The following table gives the density and minimum optical phonon frequency of 9 crystals that contain manganese, as calculated in LAMMPS with MEAM.

| crystal | density (g/cm³) | min. optical phonon at Γ (cm⁻¹) |
|---|---|---|
| MnFeNi (I4mm) | 7.968 | 133.34 |
| MnFeCo3Ni3 (P-4m2) | 8.550 | 141.07 |
| MnCo2Ni (Pmma) | 8.569 | 137.92 |
| Mn6FeNi7 (P4/mmm) | 8.068 | 56.46 |
| MnFeCo3Ni3 (P4mm) | 8.572 | 140.66 |
| MnFe2Ni5 (C222) | 8.368 | 126.53 |
| MnFe2Ni3 (P2/m) | 8.200 | 59.93 |
| Mn4Co3Ni (P4/mmm) | 8.263 | 97.80 |
| MnFe2Ni9 (Cmmm) | 8.542 | 114.95 |

In most cases, a higher minimum optical phonon frequency goes together with a higher density. Compare MnFeNi and Mn4Co3Ni: the minimum optical phonon frequency is higher for MnFeNi (133.34 cm⁻¹ as opposed to 97.80 cm⁻¹), yet the density of MnFeNi is lower, at 7.968 g/cm³ against 8.263 g/cm³. Of the crystals in the table, MnFeCo3Ni3 (P4mm) has the highest density, at 8.572 g/cm³, and MnFeNi has the lowest, at 7.968 g/cm³. Averaged over the 4 crystals that contain cobalt, the density is 8.489 g/cm³, compared with 8.229 g/cm³ for the rest.